# Calculated lattice parameter a and formation energy of crystals of space group I-4m2 that contain phosphorus

For 7 crystals of space group I-4m2 that contain phosphorus, the table lists the lattice parameter a and formation energy as computed with PBE+D4. I ran all calculations in CP2K 2026.2.

| crystal | a (Å) | formation energy (eV/atom) |
|---|---|---|
| GaIn2As2P | 4.173 | -0.22 |
| AlGa2Sb2P | 4.182 | -0.14 |
| Ga3AsP2 | 3.908 | -0.38 |
| Al3AsP2 | 3.909 | -0.55 |
| In3SbP2 | 4.335 | -0.12 |
| In3AsP2 | 4.233 | -0.19 |
| AlGa2As2P | 3.960 | -0.38 |

In3SbP2 shows the largest lattice parameter a in the table, 4.335 Å, while Ga3AsP2 shows the smallest, 3.908 Å. Crystals with a larger lattice parameter a tend to have a higher formation energy as well. Compare Al3AsP2 and Ga3AsP2. The lattice parameter a of Al3AsP2 is larger (3.909 Å against 3.908 Å), but its formation energy is lower (-0.55 eV/atom against -0.38 eV/atom), contrary to the tendency. The lattice parameter a neither rises nor falls steadily in the series Al3AsP2 3.909 Å, Ga3AsP2 3.908 Å, In3AsP2 4.233 Å. I find a mean lattice parameter a of 4.247 Å for the 3 crystals that contain indium, and of 3.990 Å for all others.